# Maximum atomic spin moment and density of states near the Fermi level of sheets that contain vanadium

The following 7 sheets that contain vanadium were calculated with PBE in GPAW with local orbitals, and the table reports their maximum atomic spin moment and density of states near the Fermi level.

| crystal | max. spin moment of an atom (μB) | DOS within 0.2 eV of the Fermi level (states/eV per atom) |
|---|---|---|
| VMoTe2Se2 | 0.66 | 0.569 |
| VSnSe4 | 1.02 | 0.494 |
| ScVTe10 | 1.07 | 0.375 |
| VSn2Se6 | 1.09 | 0.496 |
| ZrVSe4 | 1.19 | 0.524 |
| Zr2VSe6 | 1.21 | 0.556 |
| Hf2VSe6 | 1.24 | 0.529 |

The densities of states near the Fermi level range from 0.375 states/eV per atom for ScVTe10 to 0.569 states/eV per atom for VMoTe2Se2. In this set of crystals, the maximum atomic spin moment shows no clear dependence on the density of states near the Fermi level.